# Computed density, mean nearest-neighbour distance and maximum atomic spin moment of selected crystals that contain cadmium

For 6 crystals that contain cadmium, the density, mean nearest-neighbour distance and maximum atomic spin moment were calculated with GPAW at the PBEsol level and are given in the table.

| crystal | density (g/cm³) | mean nearest-neighbour distance (Å) | max. spin moment of an atom (μB) |
|---|---|---|---|
| MnCdSb2 (P4/nmm) | 7.685 | 2.8482 | 3.16 |
| MnCd3As2I2 (P3m1) | 5.208 | 2.6079 | 4.11 |
| MnCdS2 (P-3m1) | 5.253 | 2.6041 | 4.14 |
| Mn3Al5CdCu3 (P4mm) | 6.285 | 2.5775 | 2.53 |
| CdCoSe2 (R3m) | 5.999 | 2.3952 | 1.58 |
| CdNiCl4 (I-4) | 3.268 | 2.2623 | 1.41 |

The mean nearest-neighbour distance and the maximum atomic spin moment tend to increase together: crystals with a larger mean nearest-neighbour distance mostly have a larger maximum atomic spin moment. The trend is broken by MnCdSb2 and MnCdS2. With 2.8482 Å, MnCdSb2 has a larger mean nearest-neighbour distance than MnCdS2 with 2.6041 Å, but the maximum atomic spin moment of MnCdSb2 (3.16 μB) is smaller than that of MnCdS2 (4.14 μB).